We calculated the band gaps of 9 crystals that contain nitrogen with G0W0@PBE in VASP and give the results in the table. Structural relaxation was done first, with PBEsol, and the calculations here were run on the resulting structures. Mean atomic masses are given for comparison. They follow from the formula and are not an output of the calculations.

| crystal | structure | band gap (eV) | mean atomic mass (u) |
|---|---|---|---|
| AlN | NiAs type | 6.35 | 20 |
| ScAl2GaN4 | Pm | 4.43 | 28 |
| Al2GaBN4 | Pmm2 | 3.99 | 24 |
| Al3Ga2InN6 | Cm | 3.64 | 35 |
| Al2InN3 | I-4m2 | 2.92 | 35 |
| AlGa2N3 | Immm | 2.46 | 35 |
| Sr2ZnN2 | I4/mmm | 1.70 | 54 |
| Sc3AlIn2N6 | P3m1 | 1.67 | 40 |
| YGa2InN4 | P2/m | 0.63 | 50 |

Crystals with a higher mean atomic mass mostly have a smaller band gap, though not in every case. This does not hold for ScAl2GaN4 against Al2GaBN4. With 28 u its mean atomic mass is higher than the 24 u of Al2GaBN4, but its band gap is larger: 4.43 eV compared with 3.99 eV.

The band gap ranges from 0.63 eV for YGa2InN4 up to 6.35 eV for AlN. The mean band gap is 2.21 eV for the 4 crystals that contain indium and 3.79 eV for those that do not.